## Crystals that contain caesium compared by effective electron mass, band gap and effective hole mass

The table lists effective electron mass, band gap and effective hole mass for 10 crystals that contain caesium. All values were calculated with LAK in VASP 6.6.1. All crystal structures come from an earlier relaxation with PBEsol.

| crystal | structure | electron mass (mₑ) | band gap (eV) | hole mass (mₑ) |
|---|---|---|---|---|
| CsKIBr | P4mm | 0.37 | 4.4 | 1.42 |
| Cs3I2Br | P4/mmm | 0.50 | 4.5 | 1.10 |
| Cs2Pt3Se2S2 | Fmm2 | 0.93 | 1.7 | 0.99 |
| Cs3Sb2Cl9 | P321 | 0.93 | 2.6 | 0.83 |
| Cs2CdPbBr6 | Fm-3m | 0.29 | 2.6 | 0.56 |
| Cs2Pb2I3Br3 | Cmmm | 0.19 | 1.9 | 0.19 |
| CsSnBrCl2 | P4/mmm | 0.13 | 0.7 | 0.08 |
| Cs2Ge2I3Br3 | Cm | 0.09 | 0.5 | 0.05 |
| CsSnI2Br | P4/mmm | 0.07 | 0.3 | 0.04 |
| Cs2GeSnI6 | R3m | 0.07 | 0.3 | 0.03 |

Split the table by whether the crystals contain tin. The 3 that do average 0.4 eV in band gap. The rest average 2.6 eV. The effective hole mass and the band gap tend to rise together. Crystals with a larger effective hole mass mostly have a larger band gap. Cs2Pt3Se2S2 goes against this trend. Its effective hole mass is larger than that of Cs2CdPbBr6, 0.99 mₑ against 0.56 mₑ. Yet its band gap is smaller, 1.7 eV against 2.6 eV.